**Band gap and formation energy of crystals that contain indium**

Here I have collected band gap and formation energy for 6 crystals that contain indium. All values were calculated with PBEsol, using Quantum ESPRESSO 7.5.

| crystal | structure | band gap (eV) | formation energy (eV/atom) |
|---|---|---|---|
| ScInO3 | Cc | 2.5 | −2.53 |
| Y2Al3In3N8 | R-3m | 1.4 | −0.75 |
| Al4InSb4P | I-4 | 1.1 | −0.18 |
| In4NiAuSn4 | C2 | 0.0 | −0.13 |
| In2BAsN2 | Imm2 | 0.0 | −0.13 |
| Ga2In4As3N3 | P3m1 | 0.0 | 0.03 |

On the whole, the band gap falls as the formation energy rises: where the formation energy is higher, the band gap is mostly smaller. PBEsol usually gives band gaps that are smaller than those found by measurement.